Computed maximum atomic spin moment and distance to the site's neighbours for a set of yttrium-doped crystals

The table lists the maximum atomic spin moment and distance to the site's neighbours of 10 yttrium-doped crystals, calculated with PBEsol in VASP.

```
crystal    crystal structure                     defect  max. spin moment of an atom (μB)  mean distance to neighbours (Å)
ZrO2                I4_1/amd  Y-doped, cell of 30 atoms                               0.1                             2.22
HfO2                P4_2/nmc  Y-doped, cell of 24 atoms                               0.1                             2.28
CaHF            half-Heusler  Y-doped, cell of 24 atoms                               0.3                             2.30
ZrHfO4                  Pban  Y-doped, cell of 24 atoms                               0.1                             2.32
ZrHf2TiO8              P-42m  Y-doped, cell of 24 atoms                               0.1                             2.32
BaO2                  I4/mmm  Y-doped, cell of 24 atoms                               0.4                             2.55
Ba2H3NO6               P-62m  Y-doped, cell of 24 atoms                               0.2                             2.59
BaCl2               fluorite  Y-doped, cell of 24 atoms                               0.6                             2.92
NdPt2            cubic Laves  Y-doped, cell of 24 atoms                               3.1                             3.20
BaMn2As2              I4/mmm  Y-doped, cell of 25 atoms                               3.3                             3.61
```

The distance to the site's neighbours was largest for Y-doped BaMn2As2 (3.61 Å) and smallest for Y-doped ZrO2 (2.22 Å). The maximum atomic spin moment tended to be larger where the distance to the site's neighbours was larger, with some exceptions. Compared with Y-doped CaHF, Y-doped ZrHfO4 had a larger distance to the site's neighbours (2.32 Å against 2.30 Å) but a smaller maximum atomic spin moment (0.1 μB against 0.3 μB), contrary to the trend. For the 6 crystals that contain oxygen, the distance to the site's neighbours averaged 2.38 Å. The other crystals averaged 3.01 Å.